### Computed maximum shift of a host atom and outward shift of the neighbours for a set of point defects in crystals that contain selenium

Using LAMMPS 22 Jul 2025 at the Stillinger-Weber level, we calculated the maximum shift of a host atom and outward shift of the neighbours of 12 point defects in crystals that contain selenium. The results are tabulated below.

```json
[
  {"crystal": "Zn3SeS2", "crystal structure": "C222_1", "defect": "Se-on-S antisite (site 2 of 2), cell of 24 atoms", "max. shift of a host atom (Å)": 0.070, "mean outward shift of neighbours (Å)": 0.066},
  {"crystal": "Cd7Se2S5", "crystal structure": "R3m", "defect": "Se-on-S antisite (site 1 of 5), cell of 42 atoms", "max. shift of a host atom (Å)": 0.061, "mean outward shift of neighbours (Å)": 0.057},
  {"crystal": "Zn4TeSe3", "crystal structure": "R3m", "defect": "Zn-on-Se antisite (site 3 of 3), cell of 32 atoms", "max. shift of a host atom (Å)": 0.059, "mean outward shift of neighbours (Å)": 0.055},
  {"crystal": "Cd3SeS2", "crystal structure": "P3m1", "defect": "Cd vacancy (next to 3 S and 1 Se), cell of 23 atoms", "max. shift of a host atom (Å)": 0.023, "mean outward shift of neighbours (Å)": 0.013},
  {"crystal": "Cd2HgSeS2", "crystal structure": "P3m1", "defect": "Hg-on-Cd antisite (next to 3 S and 1 Se), cell of 24 atoms", "max. shift of a host atom (Å)": 0.006, "mean outward shift of neighbours (Å)": 0.005},
  {"crystal": "Zn2Cd2TeSe3", "crystal structure": "P3m1", "defect": "Cd vacancy (next to 4 Se), cell of 31 atoms", "max. shift of a host atom (Å)": 0.035, "mean outward shift of neighbours (Å)": -0.029},
  {"crystal": "Cd2SeS", "crystal structure": "Pm", "defect": "S-on-Se antisite (site 4 of 4), cell of 32 atoms", "max. shift of a host atom (Å)": 0.062, "mean outward shift of neighbours (Å)": -0.056},
  {"crystal": "Zn2Cd2SeS3", "crystal structure": "R3m", "defect": "S-on-Se antisite, cell of 32 atoms", "max. shift of a host atom (Å)": 0.077, "mean outward shift of neighbours (Å)": -0.068},
  {"crystal": "Zn5Se2S3", "crystal structure": "Cm", "defect": "S-on-Se antisite (site 2 of 2), cell of 30 atoms", "max. shift of a host atom (Å)": 0.078, "mean outward shift of neighbours (Å)": -0.072},
  {"crystal": "Cd4TeSeS2", "crystal structure": "Pm", "defect": "Se-on-Te antisite, cell of 32 atoms", "max. shift of a host atom (Å)": 0.121, "mean outward shift of neighbours (Å)": -0.115},
  {"crystal": "Zn3Cd2Te4Se", "crystal structure": "R3m", "defect": "Zn-on-Cd antisite (next to 3 Se and 1 Te), cell of 30 atoms", "max. shift of a host atom (Å)": 0.131, "mean outward shift of neighbours (Å)": -0.115},
  {"crystal": "Zn5TeSeS3", "crystal structure": "Imm2", "defect": "Zn vacancy (site 2 of 5), cell of 29 atoms", "max. shift of a host atom (Å)": 0.315, "mean outward shift of neighbours (Å)": -0.282}
]
```

Crystals with a larger outward shift of the neighbours generally have a smaller maximum shift of a host atom, although the trend is not without exceptions. For the Se-on-S antisite in Zn3SeS2 and the Hg-on-Cd antisite in Cd2HgSeS2 the pattern is reversed: the Se-on-S antisite in Zn3SeS2 has the larger outward shift of the neighbours (0.066 Å vs 0.005 Å) but the larger maximum shift of a host atom (0.070 Å vs 0.006 Å). The largest maximum shift of a host atom in the table belongs to the Zn vacancy in Zn5TeSeS3, at 0.315 Å, and the smallest to the Hg-on-Cd antisite in Cd2HgSeS2, at 0.006 Å.